Silicon vacancies in crystals that contain germanium: maximum gap near the Fermi level and defect formation energy

Listed below are the maximum gap near the Fermi level and defect formation energy of 8 silicon vacancies in crystals that contain germanium. All values were calculated with PBE using VASP.

\begin{tabular}{lrrrr}
\hline
crystal & crystal structure & defect & max. gap near the Fermi level (eV) & defect formation energy (eV) \\
\hline
Si5Ge3 & P3m1 & Si vacancy (site 4 of 5), cell of 31 atoms & 0.2 & 2.41 \\
Si5Ge & P3m1 & Si vacancy (site 4 of 10), cell of 47 atoms & 0.4 & 2.79 \\
Si3Ge3N8 & R-3m & Si vacancy (6-fold site), cell of 27 atoms & 0.9 & 9.05 \\
Si4GeSnN8 & Pm & Si vacancy (site 4 of 4), cell of 27 atoms & 1.4 & 10.75 \\
Si2GeN4 & Pm & Si vacancy (site 1 of 4), cell of 27 atoms & 2.6 & 11.12 \\
Si5GeN8 & Pm & Si vacancy (site 2 of 5), cell of 27 atoms & 3.3 & 11.23 \\
SiGeO4 & P2\_12\_12 & Si vacancy, cell of 23 atoms & 2.7 & 12.94 \\
Si2GeO6 & C2 & Si vacancy, cell of 35 atoms & 2.5 & 13.98 \\
\hline
\end{tabular}

The highest defect formation energy in the table is found for the Si vacancy in Si2GeO6 (13.98 eV), the lowest for the Si vacancy in Si5Ge3 (2.41 eV). The maximum gap near the Fermi level mostly increases along with the defect formation energy. An exception is the Si vacancy in Si2GeO6: its defect formation energy is higher than that of the Si vacancy in Si5GeN8 (13.98 eV against 11.23 eV), yet its maximum gap near the Fermi level is smaller (2.5 eV against 3.3 eV). All defects are taken as neutral. Their energies are given for atoms exchanged with the pure elements.